Point defects in crystals that contain indium and their change in volume per atom and distance to the site's neighbours

This table covers change in volume per atom and distance to the site's neighbours for 10 point defects in crystals that contain indium. The numbers come from calculations. They were run in the chgnet package with CHGNet 0.3.0.

| crystal | crystal structure | defect | change in volume (%) | mean distance to neighbours (Å) |
|---|---|---|---|---|
| NbInO4 | P2/c | Ge-doped, cell of 24 atoms | -3.65 | 1.9868 |
| Sc3AlInN5 | Cm | Ga-doped, cell of 30 atoms | -0.53 | 2.2308 |
| InN | wurtzite | 12.5% Cd | 0.43 | 2.2499 |
| In3BiO6 | R3 | Ce-doped, cell of 30 atoms | 2.82 | 2.2902 |
| ScGaIn2O6 | R3 | Pb-doped, cell of 40 atoms | 3.25 | 2.2983 |
| InBPN | P3m1 | 25% Sn | 6.72 | 2.3981 |
| AlGaInN3 | P3m1 | Ge-doped, cell of 36 atoms | 3.49 | 2.5351 |
| In4Sb2AsP | Cm | 12.5% Si, +3% biaxial strain in the (001) plane | -1.65 | 2.5630 |
| InSb | Cmc2_1 | 6.25% Ti, +3.6% biaxial strain in the (11-20) plane | -0.87 | 2.6551 |
| In5SbAs4 | I-4m2 | 20% Sn | 1.08 | 2.7049 |

In this set, the distance to the site's neighbours does not follow the change in volume per atom in any clear way. The top value of the change in volume per atom belongs to InBPN with 25% Sn: 6.72 %. The bottom value belongs to Ge-doped NbInO4: -3.65 %.